### Calculation results for crystals that contain carbon, densities of states near the Fermi level

Calculations with PBE in CP2K 2026.2 gave the densities of states near the Fermi level of 8 crystals that contain carbon. These values are collected in the table. All structures had first been relaxed with PBEsol. Mean atomic mass depends only on the formula. It is not a result of the calculations.

```
crystal            mean atomic mass (u)  DOS within 0.2 eV of the Fermi level (states/eV per atom)
Ti2RuC2N (P-3m1)                     39                                                      0.638
TiTaC2 (P6_3mc)                      63                                                      0.443
Ta2Si3C5 (I-4m2)                     51                                                      0.421
Zr2AlC (P6_3/mmc)                    55                                                      0.329
In4CN3 (Pm-3m)                       64                                                      0.322
Sn2CS (P6_3/mmc)                     70                                                      0.309
Zr3CN2 (Immm)                        52                                                      0.283
Zr2Hf3C4N (Cm)                       78                                                      0.157
```

The density of states near the Fermi level tends to fall as the mean atomic mass rises. It is mostly lower where the mean atomic mass is higher. Check TiTaC2 and Zr3CN2 for yourself. TiTaC2 has the higher mean atomic mass (63 u, against 52 u for Zr3CN2), yet its density of states near the Fermi level (0.443 states/eV per atom) is higher than that of Zr3CN2 (0.283 states/eV per atom). The mean density of states near the Fermi level is 0.256 states/eV per atom for the 3 crystals that contain zirconium. It is 0.427 states/eV per atom for the remaining ones.